### Maximum atomic orbital moment and maximum atomic spin moment of point defects in crystals that contain manganese

For 8 point defects in crystals that contain manganese, the maximum atomic orbital moment and maximum atomic spin moment were calculated with PBEsol+SOC in VASP and are given in the table. Relaxation of the crystal structures had been carried out with r2SCAN in advance.

| crystal | crystal structure | defect | max. orbital moment of an atom (μB) | max. spin moment of an atom (μB) |
|---|---|---|---|---|
| MnCN2 | R-3m | P-doped, cell of 32 atoms | 0.002 | 4.3 |
| MnB2 | P6/mmm | Zn-doped, cell of 24 atoms | 0.009 | 2.7 |
| Mn2O3 | Ia-3 | O vacancy, cell of 39 atoms | 0.020 | 3.9 |
| MgMnTeO6 | P312 | Mn interstitial, cell of 28 atoms | 0.021 | 2.6 |
| MnGa2Se4 | I-4 | 25% Ge | 0.023 | 4.1 |
| Mn3WO6 | R-3 | Ta-doped, cell of 40 atoms | 0.037 | 4.3 |
| MnRu2Sb | Heusler | Fe-doped, cell of 32 atoms | 0.072 | 3.5 |
| MnNiF6 | R-3 | Sn-doped, cell of 32 atoms | 0.165 | 2.8 |

No systematic connection between the maximum atomic orbital moment and the maximum atomic spin moment can be made out from the values listed. The largest maximum atomic orbital moment in the table is found for Sn-doped MnNiF6 (0.165 μB), the smallest for P-doped MnCN2 (0.002 μB).